**Table of volume per atom and density for crystals that contain tin**

Calculations with GFN1-xTB, carried out in tblite, yielded the volume per atom and density of the 16 crystals that contain tin shown in the table. The column of mean atomic mass is taken from the formulae and does not depend on the calculations.

```
crystal           volume per atom (Å³)  density (g/cm³)  mean atomic mass (u)
Si5Sn (P2/m)                     23.35              3.1                  43.2
Si9SnC2 (Cm)                     17.63              3.1                  33.0
Ge5Sn (Cm)                       25.45              5.2                  80.3
SiGe8SnC2 (Cm)                   20.15              5.2                  62.7
Si4Ge6SnPb (Cm)                  25.04              4.8                  72.8
GeSn (R3m)                       28.51              5.6                  95.7
Si2GeSn3 (I-4m2)                 27.73              4.8                  80.8
Si12Sn3C (P3m1)                  21.26              3.4                  44.1
Si4Ge3Sn3 (Imm2)                 25.55              4.5                  68.6
Ge2Sn3 (R-3m)                    29.93              5.6                 100.3
Si5Sn2C (R3m)                    21.07              3.8                  48.7
Si3Ge4Sn2C (R3m)                 22.20              4.7                  62.4
Ge9Sn2C (Cm)                     22.49              5.6                  75.3
Si3Sn (Cmcm)                     24.23              3.5                  50.7
Ge2Sn (Imm2)                     26.71              5.5                  88.0
Ge3Sn4Pb (Pm)                    30.41              6.1                 112.5
```

For the 11 crystals that contain germanium, the mean density amounts to 5.2 g/cm³. For all others it is 3.4 g/cm³. Crystals with a higher density tend to have a higher mean atomic mass as well. An exception is formed by SiGe8SnC2 and Si4Ge6SnPb: SiGe8SnC2 has the higher density (5.2 g/cm³ against 4.8 g/cm³), yet its mean atomic mass is lower (62.7 u against 72.8 u). Si4Ge6SnPb has the heavier atoms, yet it is less dense than SiGe8SnC2. The reason is the volume per atom, which is 25.04 Å³ for Si4Ge6SnPb and 20.15 Å³ for SiGe8SnC2.